## Crystals of space group R-3m that contain bismuth: calculated band gaps

The table below lists the band gaps of 8 crystals of space group R-3m that contain bismuth, calculated with PBEsol in FLEUR. The crystal structures used here had been relaxed beforehand with r2SCAN. Keep in mind that the mean atomic mass is taken from the formula and is not an output of the calculations.

```
crystal,mean atomic mass (u),band gap (eV)
V3Bi2,114,0.00
Bi,209,0.00
GeBi2Te2Se2,129,0.00
LiBiS2,70,1.32
NaBiF4,51,4.44
CsBiF4,70,4.60
RbBiF4,62,4.64
KBiF4,54,4.64
```

There is a general trend for the mean atomic mass to fall as the band gap rises, although it does not hold for every crystal. Compare RbBiF4 and NaBiF4. The band gap of RbBiF4 (4.64 eV) is larger than that of NaBiF4 (4.44 eV), but the mean atomic mass of RbBiF4 (62 u) is higher than that of NaBiF4 (51 u). For the other crystals the mean band gap is 0.33 eV, whereas the 4 crystals that contain fluorine average 4.58 eV.